The table below lists outward shift of the neighbours, defect formation energy and maximum shift of a host atom for 18 point defects in crystals that contain aluminium, all calculated at the r2SCAN level with VASP 6.6.1.

```
crystal     crystal structure                                                           defect  mean outward shift of neighbours (Å)  defect formation energy (eV)  max. shift of a host atom (Å)
SrAl2Si2                P-3m1                                     Sr vacancy, cell of 29 atoms                                 -0.03                           3.7                           0.04
TiAlRu2                P4/mmm                              Al-on-Ti antisite, cell of 32 atoms                                  0.00                           0.2                           0.04
AlIr                CsCl type                              Al-on-Ir antisite, cell of 32 atoms                                  0.04                           4.3                           0.05
Al4SbAs2P                Pmm2  P-on-Al antisite (next to 2 As, 1 P and 1 Sb), cell of 32 atoms                                  0.06                           3.0                           0.13
Al10WMo                  P312                       Al vacancy (site 5 of 5), cell of 35 atoms                                 -0.02                           2.2                           0.14
YScAl2N4                 P2/m                               Al-on-Y antisite, cell of 32 atoms                                 -0.16                           0.8                           0.17
Sc2AlIn3N6                 Pm                       Sc vacancy (site 1 of 2), cell of 23 atoms                                  0.15                           8.9                           0.17
AlP                  wurtzite                               Al-on-P antisite, cell of 36 atoms                                  0.17                           6.3                           0.19
GaAlN2                   P3m1                       Ga vacancy (site 2 of 2), cell of 31 atoms                                  0.17                           7.4                           0.20
Al7As6P                   R3m                Al-on-As antisite (site 5 of 6), cell of 42 atoms                                  0.10                           4.3                           0.20
AlGaInSb2P             C222_1                               Sb-on-P antisite, cell of 24 atoms                                  0.19                           0.5                           0.21
Al5InP6                  C222                In-on-P antisite (next to 4 Al), cell of 24 atoms                                  0.22                           4.2                           0.24
AlGaIn2O6                  Cm              O vacancy (next to 1 Al and 2 Ga), cell of 29 atoms                                 -0.05                           4.7                           0.26
Al4Sb2AsP                 R3m       Sb-on-Al antisite (next to 1 As and 3 P), cell of 32 atoms                                  0.20                           2.3                           0.28
AlBAs2             I2_12_12_1                 B-on-As antisite (site 1 of 3), cell of 32 atoms                                 -0.23                           2.6                           0.38
Al2GaAs3                 P3m1             As vacancy (next to 3 Al and 1 Ga), cell of 23 atoms                                 -0.16                           4.2                           0.57
AlInAs2                    Cm                       As vacancy (site 1 of 6), cell of 23 atoms                                 -0.08                           3.9                           0.79
AlGaInSb3                P3m1                                     Al vacancy, cell of 23 atoms                                 -0.50                           2.4                           2.05
```

Among these crystals, the Sc vacancy in Sc2AlIn3N6 has the highest defect formation energy (8.9 eV) and the Al-on-Ti antisite in TiAlRu2 the lowest (0.2 eV). No clear connection between outward shift of the neighbours and defect formation energy appears in these results. Of the crystals listed, 3 contain nitrogen. Their mean defect formation energy is 5.7 eV, while the remaining ones average 3.3 eV.

Defect energies are given for neutral defects, with atoms exchanged with the pure elements.